**The minimum direct gap, effective electron mass and effective hole mass of crystals that contain silicon**

Calculations with PW91 in SIESTA 5.4.2 give the minimum direct gap, effective electron mass and effective hole mass of the 7 crystals that contain silicon listed in the table below. The geometry of each crystal comes from an earlier relaxation with PBE, which is a different method from the one used here.

```
crystal             minimum direct gap (eV)  electron mass (mₑ)  hole mass (mₑ)
Si4GeSn (Imm2)                          0.4                0.27           0.145
ZnSiN2 (R3m)                            0.7                0.21           0.565
Si9Ge5 (Cm)                             1.0                0.25           0.162
Zn4SiGeSn2N8 (P1)                       1.3                0.15           0.452
Si4BiSb3O14 (R-3m)                      2.4                0.39           2.174
SiC (P6_3mc)                            3.2                0.50           0.620
Si3N4 (P6_3/m)                          4.4                0.50           1.001
```

Averaged over the 3 crystals that contain germanium, the effective electron mass comes to 0.22 mₑ, compared with 0.40 mₑ for the rest. On the whole, the minimum direct gap is larger where the effective electron mass is larger. This is a tendency, not a strict law. One departure from the rule is found in Si4GeSn, whose effective electron mass of 0.27 mₑ is larger than the 0.15 mₑ of Zn4SiGeSn2N8, while its minimum direct gap of 0.4 eV is smaller than the 1.3 eV of Zn4SiGeSn2N8.